The density of states near the Fermi level, work function and surface energy shown below were not measured but calculated, with r2SCAN in VASP 6.6.1, for 14 films that contain titanium.

```
crystal          crystal structure    film  DOS within 0.2 eV of the Fermi level (states/eV per atom)  work function (eV)  surface energy (J/m²)
TiIrSi2(001)                P2_1/m  12.0 Å                                                        0.5                 5.0                  1.881
TiW3(100)                     C2/m  13.4 Å                                                        0.8                 4.8                  3.173
TiAlRu2(110)                P4/mmm   6.4 Å                                                        0.8                 4.6                  2.634
TiNbGe4(110)                  F222   6.5 Å                                                        0.4                 4.5                  1.361
TiAl2CoNi2(010)               Amm2   4.0 Å                                                        0.7                 4.4                  1.832
TiGa3(111)              Cu3Au type   9.1 Å                                                        0.3                 4.3                  0.490
HfTiSi2Ge2(110)               F222  10.7 Å                                                        0.4                 4.1                  1.906
Ti2Cu(001)                  I4/mmm   5.3 Å                                                        2.6                 3.9                  2.792
Ti3MoSi2C6(100)                 C2  14.5 Å                                                        0.3                 3.9                  1.530
TiW(100)                      Cmmm  11.0 Å                                                        1.2                 3.8                  2.793
TiNbO4(100)                  I-4m2   5.9 Å                                                        0.2                 3.4                  0.900
Ti2AlO5(001)                  Cmcm  19.3 Å                                                        0.5                 3.2                  1.636
ZrHfTiN3(11-20)               P3m1   4.7 Å                                                        0.6                 3.2                  2.978
Zr2HfTi3N6(100)               C2/m  14.0 Å                                                        0.4                 2.7                  2.645
```

The surface energy and the density of states near the Fermi level generally go up together here: where the surface energy is higher, the density of states near the Fermi level is usually higher too. Not every pair follows the trend, however. Zr2HfTi3N6(100) has a higher surface energy than TiAl2CoNi2(010), with 2.645 J/m² compared with 1.832 J/m², but its density of states near the Fermi level of 0.4 states/eV per atom is lower than the 0.7 states/eV per atom of TiAl2CoNi2(010).

Of all the crystals listed, TiW3(100) has the highest surface energy (3.173 J/m²) and TiGa3(111) the lowest (0.490 J/m²). Looking only at the surface energy, we could hardly tell Ti2Cu(001) (2.792 J/m²) from TiW(100) (2.793 J/m²). Their density of states near the Fermi level, on the other hand, is clearly different, with 2.6 states/eV per atom and 1.2 states/eV per atom.